A table of density and volume per atom for crystals of four elements

For 7 crystals of four elements, the density and volume per atom were calculated with PBE in VASP, and the table gathers the results.

| crystal | structure | density (g/cm³) | volume per atom (Å³) |
|---|---|---|---|
| Cu2AuPdSn2 | Cmmm | 10.3 | 17.95 |
| GaInB6Sb8 | Amm2 | 5.9 | 21.48 |
| La2MnFeSn2 | P-4m2 | 6.8 | 25.59 |
| Ga3InSb2As2 | Pm | 5.2 | 28.49 |
| VMo3Si4Ge4 | Imm2 | 7.2 | 14.33 |
| LiAgIBr | R3m | 5.1 | 26.23 |
| CaCdPCl | P-6m2 | 3.3 | 27.71 |

No other crystal in the table reaches the volume per atom of Ga3InSb2As2, 28.49 Å³, and none falls below that of VMo3Si4Ge4, 14.33 Å³. Where the density is higher, the volume per atom is usually smaller. The rule does not hold for every pair. Cu2AuPdSn2 has a higher density than VMo3Si4Ge4 (10.3 g/cm³ against 7.2 g/cm³), yet a larger volume per atom (17.95 Å³ against 14.33 Å³). Although Cu2AuPdSn2 has the larger volume per atom, it is denser than VMo3Si4Ge4. Its mean atomic mass of 111.32 u, against 61.80 u for VMo3Si4Ge4, accounts for this fully, since density is mean atomic mass over volume per atom.

Volumes calculated with PBE tend to be slightly larger than measured ones, which makes the densities slightly too low.